# Formation energy and mean nearest-neighbour distance of crystals that contain carbon

We look at the formation energy and mean nearest-neighbour distance of 11 crystals that contain carbon. The numbers are calculated, not measured. The method is RPBE, and the program is VASP.

| crystal | structure | formation energy (eV/atom) | mean nearest-neighbour distance (Å) |
|---|---|---|---|
| SiC | R3m | −0.27 | 1.9026 |
| LuYIr6B2C2 | P-6m2 | −0.29 | 2.3766 |
| SiC | wurtzite | −0.27 | 1.9011 |
| SiC | P6_3mc | −0.27 | 1.9025 |
| NbC | Cmcm | −0.29 | 2.1886 |
| HfTiC2 | P4/mmm | −0.88 | 2.2631 |
| HfNbC2 | P4/mmm | −0.81 | 2.2833 |
| HfTiC2 | P4/nmm | −0.89 | 2.1900 |
| B13C2 | R-3m | −0.10 | 1.6476 |
| SiC | zinc blende | −0.27 | 1.9044 |
| TaSiC2 | R3m | 0.04 | 1.9786 |

Of all crystals in the table, TaSiC2 has the highest formation energy, at 0.04 eV/atom. The lowest formation energy belongs to HfTiC2 (P4/nmm), at −0.89 eV/atom. The formation energy and the mean nearest-neighbour distance tend to move in opposite directions. A higher formation energy mostly comes with a smaller mean nearest-neighbour distance. Compare TaSiC2 with SiC (wurtzite). The formation energy of TaSiC2 is higher, 0.04 eV/atom against −0.27 eV/atom. But the mean nearest-neighbour distance of TaSiC2 is larger, 1.9786 Å against 1.9011 Å.